# Crystals of space group C2/m compared by band gap, density and volume per atom

Listed below are 12 crystals of space group C2/m together with their band gap, density and volume per atom, as calculated in Quantum ESPRESSO at the rev-vdW-DF2 level. We include the mean atomic mass for comparison, but it is derived from the formula rather than from the calculations.

| crystal | band gap (eV) | mean atomic mass (u) | density (g/cm³) | volume per atom (Å³) |
|---|---|---|---|---|
| NbTe2 | 0.0 | 116.0 | 7.3 | 26.4 |
| InCuI4 | 0.0 | 114.3 | 5.7 | 33.5 |
| Hf3Te2Se2S2 | 0.0 | 112.5 | 7.0 | 26.9 |
| MoTeSe | 0.7 | 100.8 | 7.2 | 23.2 |
| Se | 0.0 | 79.0 | 5.8 | 22.7 |
| YCI | 0.0 | 75.9 | 5.2 | 24.4 |
| ZrHf4S10 | 0.9 | 75.1 | 5.6 | 22.2 |
| PtSnS4 | 0.7 | 73.7 | 5.8 | 21.1 |
| GaInBr2Cl2 | 1.8 | 69.2 | 4.2 | 27.1 |
| GeP | 0.4 | 51.8 | 4.2 | 20.7 |
| CoPS3 | 0.0 | 37.2 | 3.6 | 17.3 |
| AlB2N3 | 2.9 | 15.1 | 2.4 | 10.4 |

The mean atomic mass and the volume per atom tend to rise together: a higher mean atomic mass mostly goes with a larger volume per atom. The trend does not hold for MoTeSe and GaInBr2Cl2. Although the mean atomic mass of MoTeSe is higher (100.8 u against 69.2 u), its volume per atom of 23.2 Å³ is smaller than the 27.1 Å³ of GaInBr2Cl2. For the volume per atom, the extremes are InCuI4 (33.5 Å³) and AlB2N3 (10.4 Å³), the former being the largest and the latter the smallest.